Crystals of four elements compared by minimum direct gap and Poisson's ratio

VASP 6.6.1 calculations with PBE gave the minimum direct gap and Poisson's ratio of the 6 crystals of four elements in the table.

| crystal | structure | minimum direct gap (eV) | Poisson's ratio |
|---|---|---|---|
| Cs2AlAgBr6 | Fm-3m | 1.2 | 0.382 |
| Cd3TeSeS | Cm | 0.4 | 0.346 |
| CaTiSO2 | P3m1 | 1.9 | 0.328 |
| K5PS4Cl2 | Amm2 | 2.9 | 0.287 |
| Cs2NaBiF6 | Fm-3m | 5.2 | 0.278 |
| CsRb3H2Br2 | I4/mmm | 3.0 | 0.259 |

In this table, a higher Poisson's ratio usually comes with a smaller minimum direct gap. An exception: Cs2AlAgBr6 has a higher Poisson's ratio than Cd3TeSeS (0.382 against 0.346), yet its minimum direct gap is larger (1.2 eV against 0.4 eV). Of all entries, Cs2AlAgBr6 reaches the highest Poisson's ratio, 0.382, while CsRb3H2Br2 has the lowest Poisson's ratio, 0.259.